# Yttrium-doped crystals and their distance to the site's neighbours and change in volume per atom

The table below lists the distance to the site's neighbours and change in volume per atom of 9 yttrium-doped crystals, as calculated with CHGNet 0.3.0 in the chgnet package.

```
crystal       crystal structure                     defect  mean distance to neighbours (Å)  change in volume (%)
SrH2                   fluorite  Y-doped, cell of 48 atoms                           2.2652                  −1.8
Zr3HfO8                    Pmm2  Y-doped, cell of 24 atoms                           2.2872                   2.4
HfO2                     P2_1/c  Y-doped, cell of 24 atoms                           2.2892                   2.3
Ba2Sr2RuMoO8               Amm2  Y-doped, cell of 42 atoms                           2.6172                  −0.6
LuS                   rock salt  Y-doped, cell of 32 atoms                           2.7437                   0.8
BaCl2                  fluorite  Y-doped, cell of 24 atoms                           2.8752                  −5.3
ZrSi2                      Cmcm  Y-doped, cell of 30 atoms                           2.9076                   1.8
Ca4Te3Se                  Pm-3m  Y-doped, cell of 32 atoms                           3.0659                   0.2
HfV2                cubic Laves  Y-doped, cell of 24 atoms                           3.1427                   1.7
```

Y-doped HfV2 shows the largest distance to the site's neighbours in the table (3.1427 Å), while the smallest belongs to Y-doped SrH2 (2.2652 Å). For this set, the distance to the site's neighbours and the change in volume per atom appear to be unrelated. Y-doped SrH2 (distance to the site's neighbours 2.2652 Å, change in volume per atom −1.8 %) and Y-doped Zr3HfO8 (distance to the site's neighbours 2.2872 Å, change in volume per atom 2.4 %) agree closely in the first property and differ clearly in the second.